Table of mean nearest-neighbour distance and band gap across crystals that contain potassium

Using vdW-DF-C09 in SIESTA, we computed the mean nearest-neighbour distance and band gap of 16 crystals that contain potassium. The table summarizes what came out.

```
crystal            structure  mean nearest-neighbour distance (Å)  band gap (eV)
KCrF3                 I4/mcm                                 2.22            0.0
KScO2                   R-3m                                 2.28            3.6
KMgF3       cubic perovskite                                 2.17            7.1
KLaTi2O6                Amm2                                 2.09            1.8
KLi2AuO2                I4mm                                 2.10            2.7
KH                 rock salt                                 2.80            3.4
K2Mg2SbP                P4mm                                 2.99            1.2
K2AgF4                I4/mmm                                 2.27            0.0
CsKMg2F6               Fm-3m                                 2.23            6.7
K4AgAuSbAs                Cm                                 2.99            1.1
K2TaNbO6                P4mm                                 2.13            1.5
KNbO3       cubic perovskite                                 2.16            1.4
KNb2BiO6               I-42m                                 2.15            0.0
KNiF3                 I4/mcm                                 2.14            0.3
K2Se            antifluorite                                 3.29            2.2
KNbO3                    R3m                                 2.09            1.9
```

No clear trend links band gap to mean nearest-neighbour distance in this set of crystals.